### Computed mean nearest-neighbour distance and surface energy for films that contain nickel

Calculations with MACE-MPA-0 in MACE supply the mean nearest-neighbour distance and surface energy of 12 films that contain nickel, which the following table sets side by side.

| crystal | crystal structure | film | mean nearest-neighbour distance (Å) | surface energy (J/m²) |
|---|---|---|---|---|
| Co2NiSi6(001) | Immm | 11.2 Å | 2.30 | 1.517 |
| AlNiCu2(11-20) | P3m1 | 8.0 Å | 2.42 | 1.434 |
| Co4Ni(100) | C2/m | 3.5 Å | 2.41 | 2.490 |
| CoNi2Si6(100) | Immm | 3.8 Å | 2.31 | 1.402 |
| CoNiSiGe(010) | P2_1/m | 6.5 Å | 2.27 | 1.699 |
| TlNi2S2(101) | I4/mmm | 10.7 Å | 2.36 | 0.154 |
| MgNi2P(100) | Pnma | 12.8 Å | 2.34 | 1.508 |
| Fe2Ni(0001) | CdI2 type | 7.2 Å | 2.37 | 2.539 |
| NiAsP(010) | Pca2_1 | 5.6 Å | 2.28 | 0.607 |
| In3NiAg(11-20) | P3m1 | 7.0 Å | 2.72 | 0.574 |
| LaMg2Ni(001) | Cmcm | 4.1 Å | 2.73 | 0.999 |
| NiPdSi2(010) | P2_1/m | 8.4 Å | 2.32 | 1.576 |

In these crystals, the mean nearest-neighbour distance does not follow the surface energy in any clear way. The surface energy ranges from 0.154 J/m² for TlNi2S2(101) up to 2.539 J/m² for Fe2Ni(0001).